# Films that contain tellurium and their calculated density of states near the Fermi level and work function

Below, density of states near the Fermi level and work function for 13 films that contain tellurium. All of it was calculated in VASP at the r2SCAN level. The crystal structures were relaxed beforehand with PBE, a different method from the one used here.

<table>
<tr><th>crystal</th><th>crystal structure</th><th>film</th><th>DOS within 0.2 eV of the Fermi level (states/eV per atom)</th><th>work function (eV)</th></tr>
<tr><td>HfSiTe(100)</td><td>P4/nmm</td><td>3.7 Å</td><td>0.794</td><td>4.433</td></tr>
<tr><td>NiTe2(11-20)</td><td>CdI2 type</td><td>3.9 Å</td><td>0.682</td><td>4.463</td></tr>
<tr><td>GaCuTe2(11-20)</td><td>R-3m</td><td>6.1 Å</td><td>0.671</td><td>4.822</td></tr>
<tr><td>PtTeS(11-20)</td><td>P3m1</td><td>7.7 Å</td><td>0.616</td><td>5.173</td></tr>
<tr><td>Nb3Te4(0001)</td><td>P6_3/m</td><td>7.3 Å</td><td>0.594</td><td>4.481</td></tr>
<tr><td>PdTeSe(010)</td><td>P2_1/c</td><td>9.6 Å</td><td>0.559</td><td>4.902</td></tr>
<tr><td>GaIn2Te3(100)</td><td>Immm</td><td>4.3 Å</td><td>0.507</td><td>4.793</td></tr>
<tr><td>PdSbTe(001)</td><td>P2_13</td><td>13.3 Å</td><td>0.408</td><td>4.702</td></tr>
<tr><td>TlCu2Te2(101)</td><td>I4/mmm</td><td>7.8 Å</td><td>0.389</td><td>5.221</td></tr>
<tr><td>GeSb2Te4(10-11)</td><td>R-3m</td><td>11.2 Å</td><td>0.340</td><td>4.921</td></tr>
<tr><td>GeBi2Te2S2(10-11)</td><td>R-3m</td><td>3.5 Å</td><td>0.277</td><td>4.419</td></tr>
<tr><td>IrTe2(001)</td><td>C2/m</td><td>9.0 Å</td><td>0.277</td><td>4.599</td></tr>
<tr><td>GaInTe2(11-20)</td><td>R-3m</td><td>6.4 Å</td><td>0.255</td><td>4.509</td></tr>
</table>

The density of states near the Fermi level spans from GaInTe2(11-20), at 0.255 states/eV per atom, to HfSiTe(100), at 0.794 states/eV per atom. Sorting by density of states near the Fermi level does not put the work function in any recognisable order.